Listed below are 19 crystals that contain copper together with their shear modulus, minimum optical phonon frequency and elastic constant C13, as calculated with MACE-MPA-0 in MACE.

| crystal | structure | shear modulus (GPa) | min. optical phonon at Γ (cm⁻¹) | C13 (GPa) |
|---|---|---|---|---|
| CuIr2 | I4/mmm | 116.98 | 124 | 187.51 |
| Al4Ni5Cu | P4/mmm | 62.06 | 89 | 146.64 |
| AlCoCu | I4mm | 64.19 | 178 | 131.50 |
| BeNiCu2 | P4/mmm | 67.02 | 149 | 126.45 |
| CuSnO3 | R3c | 37.56 | 109 | 123.03 |
| NiCu3Ir2 | P-3m1 | 82.06 | 53 | 119.68 |
| NiCuSn | I4mm | 35.05 | 131 | 93.77 |
| CdCu2O3 | P3m1 | 15.15 | 17 | 84.49 |
| TaCo2Cu | P3m1 | 42.61 | 56 | 68.86 |
| Al3NiCu | P3m1 | 77.49 | 155 | 67.87 |
| CoCu2Pd3Sn6 | P-3m1 | 27.40 | 43 | 64.02 |
| Al4CuRu | P4/mmm | 64.09 | 113 | 59.45 |
| Al4CuAg | I422 | 25.50 | 96 | 57.53 |
| NiCuSn2 | P3m1 | 34.76 | 47 | 56.55 |
| CuAuSn2 | P-6m2 | 18.92 | 41 | 50.58 |
| AlInCu2S4 | P-3m1 | 15.17 | 16 | 42.38 |
| ScCuTe2 | P3m1 | 22.18 | 68 | 38.80 |
| Cu3BiTe4 | I-42m | 7.68 | 41 | 36.23 |
| GaCuBSe4 | I-4 | 21.02 | 76 | 29.44 |

Of the crystals in the table, CuIr2 has the highest shear modulus, at 116.98 GPa, and Cu3BiTe4 the lowest, at 7.68 GPa. The elastic constant C13 and the shear modulus broadly go together: where the elastic constant C13 is higher, the shear modulus is usually higher as well. The tendency breaks down for CdCu2O3 and NiCuSn2: CdCu2O3 has the higher elastic constant C13 of the two (84.49 GPa against 56.55 GPa), yet its shear modulus (15.15 GPa) is lower than that of NiCuSn2 (34.76 GPa). For CuSnO3 and Al3NiCu, the elastic constant C13 values are 123.03 GPa and 67.87 GPa, respectively, so CuSnO3 has the higher elastic constant C13. Its shear modulus of 37.56 GPa is nevertheless lower than the 77.49 GPa of Al3NiCu, which again goes against the tendency.